The table lists the distance to the site's neighbours and density of states near the Fermi level of 13 tin-doped crystals. The values were calculated with PBEsol in VASP 6.6.1.

```
crystal    crystal structure                                                              defect  mean distance to neighbours (Å)  DOS within 0.4 eV of the Fermi level (states/eV per atom)
Zr2InC              P6_3/mmc                                          Sn-doped, cell of 32 atoms                           3.2374                                                      0.310
LiBi                  P4/mmm                                          Sn-doped, cell of 32 atoms                           3.1731                                                      0.332
Mg2Hg                   Pnma                                          Sn-doped, cell of 24 atoms                           3.0521                                                      0.344
Li3Al2                  R-3m  Sn-doped, +1% biaxial strain in the (0001) plane, cell of 35 atoms                           2.9903                                                      0.181
AlSb                       –                                   Sn-doped, sheet, cell of 36 atoms                           2.9841                                                      0.505
TiNbAl10                P312                                          Sn-doped, cell of 36 atoms                           2.9025                                                      0.576
Al5CuWMo              P4/mmm                                          Sn-doped, cell of 32 atoms                           2.8562                                                      0.213
MgCuSi                 P-62m                                          Sn-doped, cell of 27 atoms                           2.7465                                                      0.383
Al5Co2              P6_3/mmc                                          Sn-doped, cell of 28 atoms                           2.6533                                                      0.300
NbCoSb          half-Heusler                                          Sn-doped, cell of 24 atoms                           2.5918                                                      1.246
TiH2                fluorite                                          Sn-doped, cell of 48 atoms                           2.5445                                                      0.464
ScN                rock salt                                          Sn-doped, cell of 32 atoms                           2.2401                                                      0.074
Al3InAsN3               P3m1  Sn-doped, +3% biaxial strain in the (0001) plane, cell of 32 atoms                           2.1434                                                      0.138
```

In this table, the density of states near the Fermi level and the distance to the site's neighbours show no clear relation. The distance to the site's neighbours ranges from 2.1434 Å for Sn-doped Al3InAsN3 to 3.2374 Å for Sn-doped Zr2InC.